### Density, mean nearest-neighbour distance and formation energy of crystals that contain tellurium

Let's look at 8 crystals that contain tellurium. We use GPAW with PBE+D3(BJ) to calculate their density, mean nearest-neighbour distance and formation energy, and the table sums them up.

```json
[
  {"crystal": "ScSbTe2S (R3m)", "density (g/cm³)": 5.7, "mean nearest-neighbour distance (Å)": 2.803, "formation energy (eV/atom)": -0.844},
  {"crystal": "CdPbTe2 (P-6m2)", "density (g/cm³)": 6.2, "mean nearest-neighbour distance (Å)": 2.887, "formation energy (eV/atom)": -0.084},
  {"crystal": "AsTe3H (R-3)", "density (g/cm³)": 6.7, "mean nearest-neighbour distance (Å)": 2.385, "formation energy (eV/atom)": 0.246},
  {"crystal": "Mo4Te3Se2S3 (P3m1)", "density (g/cm³)": 7.0, "mean nearest-neighbour distance (Å)": 2.531, "formation energy (eV/atom)": -0.616},
  {"crystal": "TiMo3Te4Se4 (P3m1)", "density (g/cm³)": 7.3, "mean nearest-neighbour distance (Å)": 2.612, "formation energy (eV/atom)": -0.539},
  {"crystal": "Bi4Te4SeS (C2/m)", "density (g/cm³)": 7.8, "mean nearest-neighbour distance (Å)": 3.027, "formation energy (eV/atom)": -0.312},
  {"crystal": "Hg2Sb2Te5 (P-3m1)", "density (g/cm³)": 8.0, "mean nearest-neighbour distance (Å)": 3.017, "formation energy (eV/atom)": -0.108},
  {"crystal": "HfTeSe (P-3m1)", "density (g/cm³)": 8.1, "mean nearest-neighbour distance (Å)": 2.735, "formation energy (eV/atom)": -0.923}
]
```

Knowing the formation energy of a crystal here tells us little about its density. Group the 4 crystals that contain selenium together, and their mean formation energy comes to -0.598 eV/atom. The rest come to -0.198 eV/atom.